Here we look at 7 crystals that contain cadmium. Their densities of states near the Fermi level were calculated in VASP with PBE, and the table below shows the results. Only the mean atomic mass stands apart here, as it is obtained from the formula and not from the calculations.

| crystal | DOS within 0.2 eV of the Fermi level (states/eV per atom) | mean atomic mass (u) |
|---|---|---|
| CdNi3N (Pm-3m) | 0.692 | 60.5 |
| ScCdAg2 (Heusler) | 0.680 | 93.3 |
| Cd4CuAuSn4 (C2) | 0.458 | 118.5 |
| InCd2Ag4Sn (R-3m) | 0.297 | 111.2 |
| Cd2NF (P-3m1) | 0.200 | 64.5 |
| ZnCdSn2O4 (P4/mmm) | 0.172 | 59.9 |
| CdPbO2 (P4/mmm) | 0.092 | 87.9 |

If you compare the mean atomic mass with the density of states near the Fermi level, you will not find a consistent pattern in this table. Of all the crystals here, CdNi3N has the highest density of states near the Fermi level (0.692 states/eV per atom), while CdPbO2 has the lowest (0.092 states/eV per atom).